Computed values for crystals of space group Amm2: longitudinal speed of sound, Young's modulus, bulk modulus and Poisson's ratio

The table summarizes PET-OMAD-S results from UPET 0.3.1 for the longitudinal speed of sound, Young's modulus, bulk modulus and Poisson's ratio of 9 crystals of space group Amm2.

```
crystal	longitudinal speed of sound (km/s)	Young's modulus (GPa)	bulk modulus (GPa)	Poisson's ratio
Nb6B3C	7.28	375.02	230	0.2283
W2SiGe3	5.76	349.15	193	0.1990
TiSi3C4	9.94	268.09	194	0.2698
ZrMoSi2Ge2	6.14	218.40	147	0.2517
Zr5HfAl2N2	5.70	190.81	126	0.2477
Ca2GaGe	4.79	76.33	44	0.2096
ZnAl4Ag2Pd	4.48	70.33	99	0.3812
Sr3Ca3ZnAu2Hg	2.96	37.35	32	0.3029
Mg5Al3	5.22	23.62	47	0.4165
```

Of all entries, TiSi3C4 shows the highest longitudinal speed of sound, 9.94 km/s, and Sr3Ca3ZnAu2Hg the lowest, 2.96 km/s. Looking down the table, the crystals with a higher longitudinal speed of sound mostly show a higher bulk modulus as well.

TiSi3C4 does not fit this tendency: its longitudinal speed of sound is higher than that of Nb6B3C (9.94 km/s against 7.28 km/s), yet its bulk modulus is lower (194 GPa against 230 GPa). Taken as a group, the 3 crystals that contain silicon show a mean longitudinal speed of sound of 7.28 km/s. For the remaining crystals the mean is 5.07 km/s.